### Comparison of crystals that contain zinc by density, volume per atom and formation energy

We calculated the density, volume per atom and formation energy for 7 crystals that contain zinc using r2SCAN in GPAW 26.7.0, and the results are gathered in the table. The mean atomic mass is not a calculated result. It follows directly from the chemical formula.

| crystal | density (g/cm³) | mean atomic mass (u) | volume per atom (Å³) | formation energy (eV/atom) |
|---|---|---|---|---|
| Zn2SeS (R3m) | 4.79 | 60.4 | 20.9 | −0.9187 |
| HgZnTe2 (Cm) | 6.83 | 130.3 | 31.7 | −0.3899 |
| ZnP2 (P2_1/c) | 3.60 | 42.4 | 19.6 | −0.3365 |
| ZnSnTe2 (R-3m) | 6.66 | 109.8 | 27.4 | −0.2283 |
| Zn3Sb2 (Pn-3m) | 5.93 | 87.9 | 24.6 | 0.0962 |
| VZnF5 (C2/c) | 4.00 | 30.2 | 12.5 | −2.9180 |
| Ba2ZnWSe6 (Fm-3m) | 6.30 | 99.8 | 26.3 | −1.0357 |

The volume per atom spans a range from 12.5 Å³ for VZnF5 up to 31.7 Å³ for HgZnTe2, which mark the smallest and largest values in the set. The order by mean atomic mass matches the order by volume per atom exactly, crystal for crystal.